For 10 crystals with the antifluorite structure, the elastic constant C11 and lattice parameter a were calculated with PBE, using VASP. The results are given in the following table. The mean atomic mass requires no calculation of the kind described here. It is fixed by the formula.

```
crystal  mean atomic mass (u)  C11 (GPa)  a (Å)
Hf2Co                     139     230.49   6.17
Cs2S                       99      25.34   8.23
Co2P                       50     425.24   5.15
Cu2S                       53     114.15   5.58
Be2B                       10     266.03   4.57
Al2Cu                      39     155.64   5.79
Al2Pd                      53     146.96   5.94
Ir2P                      138     588.35   5.59
Mg2Sn                      56      69.45   6.81
Mg2Si                      26     117.06   6.36
```

The highest elastic constant C11 in the table is that of Ir2P, at 588.35 GPa, and the lowest is that of Cs2S, at 25.34 GPa. A larger lattice parameter a mostly goes together with a lower elastic constant C11 in this table.

One departure from this concerns Hf2Co and Cu2S. Although the lattice parameter a of Hf2Co is larger, at 6.17 Å against 5.58 Å, its elastic constant C11 is higher, at 230.49 GPa against 114.15 GPa. A further exception concerns Ir2P and Be2B. Ir2P has the larger lattice parameter a of the two (5.59 Å against 4.57 Å), yet its elastic constant C11 is higher than that of Be2B (588.35 GPa against 266.03 GPa). A nearly equal lattice parameter a (5.58 Å for Cu2S, 5.59 Å for Ir2P) does not bring an equal elastic constant C11 here: the values are 114.15 GPa and 588.35 GPa.